This table lists the lattice parameter b, density and degree of spin polarisation near the Fermi level of 6 crystals of space group Cmcm, calculated with PBE in GPAW. The mean atomic mass column comes straight from the chemical formula, not from the calculations.

```
crystal,b (Å),density (g/cm³),degree of spin polarisation (%),mean atomic mass (u)
NaCrF3,10.19,3.446,100.0,26.4
ZrVH3,11.08,5.449,23.5,29.0
CoRuH3,10.88,7.790,62.3,32.6
VSnH3,10.18,5.700,40.0,34.5
HfVH3,11.13,8.871,24.8,46.5
Fe2CoNi,8.34,8.232,63.7,57.3
```

The degree of spin polarisation near the Fermi level and the lattice parameter b mostly move in opposite directions, so a higher degree of spin polarisation near the Fermi level usually means a smaller lattice parameter b. NaCrF3 and VSnH3 go against the trend. With 100.0 % against 40.0 %, NaCrF3 has the higher degree of spin polarisation near the Fermi level, yet its lattice parameter b of 10.19 Å is larger than the 10.18 Å of VSnH3. Among these, NaCrF3 has the highest degree of spin polarisation near the Fermi level (100.0 %) and ZrVH3 has the lowest degree of spin polarisation near the Fermi level (23.5 %).